**Calculated minimum optical phonon frequency and density for crystals of space group P-4m2**

This table covers 8 crystals of space group P-4m2. Their minimum optical phonon frequency and density come from PET-OMat-S calculations run in UPET.

| crystal | min. optical phonon at Γ (cm⁻¹) | density (g/cm³) |
|---|---|---|
| TiCo8W3 | −66.9 | 12.3 |
| MnCo2Ni4Pd | 132.2 | 9.2 |
| Ca2ScMnBi4 | −26.2 | 7.2 |
| ZrVO4 | −85.7 | 5.4 |
| Al2GaBiSb4 | 16.6 | 5.1 |
| AlInB2N4 | 132.0 | 5.0 |
| Li2TiCoAs2 | 95.2 | 4.7 |
| Ba3Sr3Sn2S2 | −25.7 | 4.0 |

The minimum optical phonon frequency does not follow the density in any clear way here. Phonon frequencies below zero in this table are imaginary frequencies and mark the structure as unstable in this form. Some of these crystals exist only on paper, and calculations of this kind do not show which can be made.